Each of the 7 aluminium vacancies in the table was calculated with PET-OMAD-S in UPET, and the columns give the maximum shift of a host atom and defect formation energy that came out.

| crystal | crystal structure | defect | max. shift of a host atom (Å) | defect formation energy (eV) |
|---|---|---|---|---|
| Al13Os4 | C2/m | Al vacancy (site 4 of 7), cell of 33 atoms | 0.497 | 0.621 |
| Al8Si3C3 | C2/m | Al vacancy (site 1 of 4), cell of 27 atoms | 0.459 | 0.923 |
| Ti3AlN4 | P-43m | Al vacancy, cell of 31 atoms | 0.299 | 2.598 |
| Hf4Al6AgAu | C2/m | Al vacancy (next to 2 Ag and 4 Al), cell of 35 atoms | 0.141 | 2.117 |
| AlRu | R-3m | Al vacancy, +1% biaxial strain in the (111) plane, cell of 31 atoms | 0.092 | 3.369 |
| Zr2Al3Au | R-3m | Al vacancy, cell of 47 atoms | 0.091 | 2.333 |
| Ti3NbAl2C2 | P3m1 | Al vacancy (next to 6 Al, 3 Nb and 3 Ti), cell of 31 atoms | 0.056 | 2.712 |

In the maximum shift of a host atom column the two ends are the Al vacancy in Al13Os4 and the Al vacancy in Ti3NbAl2C2: the Al vacancy in Al13Os4 has the largest maximum shift of a host atom with 0.497 Å, and the Al vacancy in Ti3NbAl2C2 the smallest maximum shift of a host atom with 0.056 Å. There is a tendency in the table: a higher defect formation energy mostly comes with a smaller maximum shift of a host atom. The tendency does not hold for the Al vacancy in Ti3AlN4 and the Al vacancy in Hf4Al6AgAu. The defect formation energy of the Al vacancy in Ti3AlN4 is higher, 2.598 eV compared with 2.117 eV, but its maximum shift of a host atom, 0.299 Å, is larger than that of the Al vacancy in Hf4Al6AgAu, 0.141 Å.

The defect energies are for neutral defects, with atoms exchanged with the pure elements.